### Films that contain nickel and their calculated mean nearest-neighbour distance and surface energy

In the table below are the mean nearest-neighbour distance and surface energy of 8 films that contain nickel. These values were not taken from elsewhere but calculated by us with PET-OMat-S in UPET.

```
crystal,crystal structure,film,mean nearest-neighbour distance (Å),surface energy (J/m²)
Y2Ni2Ge(100),Immm,8.2 Å,2.585,1.262
VCoNiSi6(100),I4mm,7.2 Å,2.338,1.412
NiPdSi2(010),Pmc2_1,17.8 Å,2.349,1.509
Co2NiSi6(100),Immm,5.6 Å,2.307,1.584
NbNiSi(110),half-Heusler,8.0 Å,2.394,1.816
VNiPt(110),Imm2,10.8 Å,2.538,2.047
FeNi2(110),I4/mmm,8.7 Å,2.470,2.445
NiW(110),P4/mmm,3.7 Å,2.467,2.546
```

No consistent trend links the surface energy to the mean nearest-neighbour distance across these crystals.